## Computed Poisson's ratio, mean nearest-neighbour distance and formation energy for crystals of space group Pmmm

The table holds 12 crystals of space group Pmmm. It lists their Poisson's ratio, mean nearest-neighbour distance and formation energy. The unnamed code was used to compute these with r2SCAN.

| crystal | Poisson's ratio | mean nearest-neighbour distance (Å) | formation energy (eV/atom) |
|---|---|---|---|
| HfVSi2 | 0.306 | 2.62 | -0.3062 |
| MnGaNiRh | 0.345 | 2.56 | -0.5079 |
| MnAlNiRh | 0.292 | 2.54 | -0.6616 |
| Ta3AgPtW3 | 0.360 | 2.77 | 0.0718 |
| TiTaCu2 | 0.354 | 2.65 | 0.0460 |
| ScAl2InN4 | 0.221 | 2.16 | -0.9989 |
| TiCu2Mo | 0.376 | 2.59 | 0.0931 |
| VNi4Mo | 0.324 | 2.49 | -0.1314 |
| Nb3AgPtW3 | 0.386 | 2.77 | 0.1080 |
| MnInNiRh | 0.330 | 2.68 | -0.3468 |
| Sc2AlInN4 | 0.214 | 2.16 | -1.3184 |
| NiPtW2 | 0.353 | 2.61 | -0.0323 |

The highest Poisson's ratio belongs to Nb3AgPtW3, with 0.386. The lowest belongs to Sc2AlInN4, with 0.214. The formation energy mostly grows with the Poisson's ratio. A few crystals may break this pattern. Compare MnGaNiRh with HfVSi2. The Poisson's ratio is higher for MnGaNiRh, at 0.345 against 0.306. The formation energy of MnGaNiRh, -0.5079 eV/atom, is nevertheless lower than that of HfVSi2, -0.3062 eV/atom. 3 crystals contain aluminium. Their mean Poisson's ratio is 0.242. The mean for the others is 0.348.